Calculated elastic constant C12, mean nearest-neighbour distance, formation energy and shear modulus of crystals of space group Fd-3m

For 8 crystals of space group Fd-3m, the elastic constant C12, mean nearest-neighbour distance, formation energy and shear modulus were calculated with MACE-MPA-0+D3(BJ). The calculations were run in MACE, and the results are collected in the table below.

```
crystal   C12 (GPa)  mean nearest-neighbour distance (Å)  formation energy (eV/atom)  shear modulus (GPa)
SnO2          61.83                                1.937                      -1.336                10.51
Ta2Zn2O7      85.11                                2.035                      -2.330                73.44
GeO2          91.93                                1.729                      -1.669                30.68
Sr2Ta2O7     100.61                                2.091                      -3.225                85.76
Ba2Ta2O7     106.24                                2.136                      -3.055                76.99
SiO2         128.44                                1.611                      -2.962                54.46
La2Si2O7     143.19                                1.956                      -3.136               104.11
CO2          232.39                                1.360                      -0.443               155.84
```

- The shear modulus ranges from 10.51 GPa for SnO2 to 155.84 GPa for CO2.
- A higher elastic constant C12 usually goes together with a higher shear modulus in this table.
- The tendency does not hold for SiO2 and Sr2Ta2O7. Of the two, SiO2 has the higher elastic constant C12, at 128.44 GPa compared with 100.61 GPa. Its shear modulus, however, is lower: 54.46 GPa compared with 85.76 GPa.